**Crystals of four elements compared by minimum direct gap and effective electron mass**

The following table gives minimum direct gap and effective electron mass for each of 10 crystals of four elements, as calculated at the PBE level in CP2K. Structural relaxation had been done separately, with rev-vdW-DF2, prior to the calculations reported here.

| crystal | structure | minimum direct gap (eV) | electron mass (mₑ) |
|---|---|---|---|
| TaInPb2O6 | Pmm2 | 2.63 | 0.4 |
| NbInPb2O6 | Pmm2 | 2.41 | 0.4 |
| Ba2TaBiO6 | Pmm2 | 2.25 | 1.1 |
| TlAgTeO3 | Iba2 | 2.05 | 0.6 |
| GeSnI2Br2 | R3m | 1.80 | 0.4 |
| Al2B2PN3 | Pmm2 | 1.64 | 0.4 |
| TaPb2BiO6 | Pmm2 | 1.61 | 0.6 |
| TaPb2SbO6 | Pmm2 | 1.25 | 0.5 |
| WMo3Te6S2 | Imm2 | 0.54 | 0.5 |
| Ge2BiSbS5 | P3m1 | 0.49 | 0.2 |

In this table, the effective electron mass and the minimum direct gap show no clear relation to each other. The minimum direct gap ranges from 0.49 eV for Ge2BiSbS5 to 2.63 eV for TaInPb2O6. The mean minimum direct gap is 1.12 eV for the crystals outside the group of 6 that contain oxygen, and 2.03 eV within that group.